Calculated values of maximum zone-centre phonon frequencies without LO shift are tabulated for 16 crystals that contain aluminium. The method is rev-vdW-DF2 and the program CP2K 2026.2. The mean atomic mass column is obtained from the formula, not from the calculations.

```
crystal,"max. phonon at Γ, no LO shift (cm⁻¹)",mean atomic mass (u)
InAlSb2 (R3m),297.4,96.3
Al2Ru (Fddd),457.5,51.7
AlMo (Cmmm),353.6,61.5
BaAlGe (P-6m2),326.9,79.0
Al2TeC (R3m),677.2,48.4
Ga3AlAs4 (P3m1),358.1,67.0
AlIn2Sb3 (I-4m2),295.2,103.7
SrAlGe (P-6m2),344.4,62.4
AlRu (CsCl type),307.5,64.0
AlIn2As3 (I-4m2),335.2,80.2
Al5As3P2 (R3m),441.0,42.2
AlPbTe3 (P-31m),228.3,123.4
InAlN2 (R-3m),591.6,42.5
TiAl (P4/mmm),304.1,37.4
ScAlN2 (R-3m),682.5,25.0
AlCoAg2 (P4/mmm),261.4,75.4
```

The maximum zone-centre phonon frequency without LO shift tends to fall as the mean atomic mass rises. Ga3AlAs4 and TiAl go against this: Ga3AlAs4 has the higher mean atomic mass (67.0 u against 37.4 u), yet its maximum zone-centre phonon frequency without LO shift is higher (358.1 cm⁻¹ against 304.1 cm⁻¹). ScAlN2 has the highest maximum zone-centre phonon frequency without LO shift in the table (682.5 cm⁻¹) and AlPbTe3 the lowest (228.3 cm⁻¹).